The table that follows gathers 13 crystals of space group Fm-3m together with their band gaps. The values are not measured but calculated, with r2SCAN as implemented in VASP. I did not relax the structures with the method used for the properties but beforehand, with PBEsol. Note that only the mean atomic mass is not calculated here: it is determined by the formula.

```json
[
  {"crystal": "Sr2RuSnO6", "band gap (eV)": 0.000, "mean atomic mass (u)": 49.10},
  {"crystal": "Ti3Ga", "band gap (eV)": 0.000, "mean atomic mass (u)": 53.33},
  {"crystal": "CoNi6Pt", "band gap (eV)": 0.000, "mean atomic mass (u)": 75.77},
  {"crystal": "Ba2TiReO6", "band gap (eV)": 0.000, "mean atomic mass (u)": 60.47},
  {"crystal": "LaYTi2S6", "band gap (eV)": 0.000, "mean atomic mass (u)": 51.59},
  {"crystal": "MnFePd6", "band gap (eV)": 0.000, "mean atomic mass (u)": 93.66},
  {"crystal": "K2NbBiO6", "band gap (eV)": 0.761, "mean atomic mass (u)": 47.61},
  {"crystal": "TiSiPb2O6", "band gap (eV)": 1.985, "mean atomic mass (u)": 58.63},
  {"crystal": "HfTiSn2O6", "band gap (eV)": 2.155, "mean atomic mass (u)": 55.98},
  {"crystal": "Sr2HfTiO6", "band gap (eV)": 3.028, "mean atomic mass (u)": 49.76},
  {"crystal": "RbK2BiI6", "band gap (eV)": 3.243, "mean atomic mass (u)": 113.40},
  {"crystal": "Sr2TaGaO6", "band gap (eV)": 4.541, "mean atomic mass (u)": 52.19},
  {"crystal": "Ba2LaPO6", "band gap (eV)": 4.749, "mean atomic mass (u)": 54.05}
]
```

Between band gap and mean atomic mass the table shows no evident connection.